# Calculated density and volume per atom for crystals of space group P6mm that contain oxygen

We calculated the density and volume per atom of 10 crystals of space group P6mm that contain oxygen with PBE, using VASP 6.6.1, and the results are collected in the table. The mean atomic mass comes straight from the formula and is not an outcome of the calculations.

```
crystal,density (g/cm³),mean atomic mass (u),volume per atom (Å³)
GeSn2O2,5.837,68,19.46
CaNb2O5,3.384,38,18.76
TeO,5.738,72,20.78
Hf2Pd2Se2Br2O3,6.408,85,22.04
Sn2TeO3,5.693,69,20.08
Mg2Te3O,4.268,75,29.01
MgZn2O3,3.197,34,17.58
Sr2AlO,3.528,55,25.68
Na3AlO3,1.786,21,19.12
Ba2Hf2O,6.861,130,31.35
```

The mean atomic mass and the volume per atom tend to move together. A higher mean atomic mass usually comes with a larger volume per atom, but not in every case. The tendency does not always hold. For TeO the mean atomic mass is 72 u, for Sr2AlO it is 55 u. The volume per atom of TeO is 20.78 Å³, which is smaller than the 25.68 Å³ of Sr2AlO. The largest volume per atom in the table belongs to Ba2Hf2O, at 31.35 Å³, and the smallest to MgZn2O3, at 17.58 Å³.